# Maximum shift of a host atom, outward shift of the neighbours and density of states near the Fermi level of point defects in crystals that contain rhodium

VASP calculations with PBEsol supplied the maximum shift of a host atom, outward shift of the neighbours and density of states near the Fermi level of the 13 point defects in crystals that contain rhodium tabulated below.

```
crystal,crystal structure,defect,max. shift of a host atom (Å),mean outward shift of neighbours (Å),DOS within 0.4 eV of the Fermi level (states/eV per atom)
PtRh,R-3m,"Pt vacancy, cell of 31 atoms",0.08,-0.05,1.5
RhRu,R-3m,"Rh-on-Ru antisite, cell of 32 atoms",0.01,0.01,1.1
TaCo2Rh,P4/mmm,"Co vacancy, cell of 31 atoms",0.06,-0.01,1.0
TiRh3,Cu3Au type,"Rh vacancy, cell of 31 atoms",0.02,-0.02,0.9
YRh2,cubic Laves,"Rh vacancy, cell of 23 atoms",0.03,0.00,0.7
Rh2P,antifluorite,"P vacancy, cell of 23 atoms",0.12,0.01,0.6
Rh3Pb2Se2,R-3m,"Rh-on-Pb antisite (6-fold site), cell of 28 atoms",0.34,0.18,0.5
NdRh2Si2,I4/mmm,"Rh vacancy, cell of 24 atoms",0.19,-0.18,0.5
Al2NiRh,P4/mmm,"Ni-on-Rh antisite, cell of 32 atoms",0.04,-0.03,0.4
Li2GaRh,I-4m2,"Rh-on-Ga antisite, −3% biaxial strain in the (001) plane, cell of 32 atoms",0.05,-0.01,0.4
Ga2RhRu,Heusler,"Ru vacancy, cell of 31 atoms",0.03,-0.03,0.3
LaRhSi3,I4mm,"Rh-on-Si antisite (5-fold site), cell of 25 atoms",0.06,0.04,0.3
Al3Rh,Cu3Au type,"Al-on-Rh antisite, cell of 32 atoms",0.03,0.02,0.3
```

In this set, the density of states near the Fermi level does not follow the outward shift of the neighbours in any recognizable way.